For 12 point defects in crystals that contain tellurium, the following table gives the change in volume per atom, maximum gap near the Fermi level and distance to the site's neighbours. These values come from calculations with r2SCAN+D3(BJ)-ATM, carried out in the unnamed code.

```
crystal,crystal structure,defect,change in volume (%),max. gap near the Fermi level (eV),mean distance to neighbours (Å)
MgCu2GeTe4,I-42m,"Pd-doped, cell of 32 atoms",0.525,0.217,2.62
Sb2Te2Se,R-3m,"Br-doped, cell of 35 atoms",0.436,0.283,3.11
ZrGeTe4,Cmc2_1,"Bi-doped, cell of 36 atoms",-0.546,0.295,3.02
Zn2CdHgTe2Se2,Pm,25% Sb,1.974,0.324,2.93
InCuTe2,I-42d,"Sb-doped, cell of 32 atoms",-0.296,0.411,2.64
ZnCu2SiTe4,I-42m,"S-doped, cell of 32 atoms",-2.293,0.514,2.31
Ga2TeSe,R3m,"25% As, −0.5% biaxial strain in the (0001) plane",-3.317,0.523,2.44
Al3Tl3TeSe5,Cm,"Ge-doped, cell of 36 atoms",0.239,0.612,2.69
Zn3Cd2Te2S3,R3m,"Cl-doped, cell of 40 atoms",-0.108,0.793,2.66
Mg2ZnCd2HgTe6,C2,"Bi-doped, cell of 36 atoms",2.096,1.098,3.04
CdTe,wurtzite,"Hg-doped, cell of 36 atoms",0.037,1.138,2.83
BeTe,zinc blende,"Cl-doped, cell of 54 atoms",-0.589,2.150,2.52
```

A general trend links the two properties, in that a larger distance to the site's neighbours usually comes with a larger change in volume per atom. Bi-doped ZrGeTe4 and Pd-doped MgCu2GeTe4 run against this tendency. Bi-doped ZrGeTe4 has the larger distance to the site's neighbours (3.02 Å against 2.62 Å), while its change in volume per atom of -0.546 % is smaller than the 0.525 % of Pd-doped MgCu2GeTe4.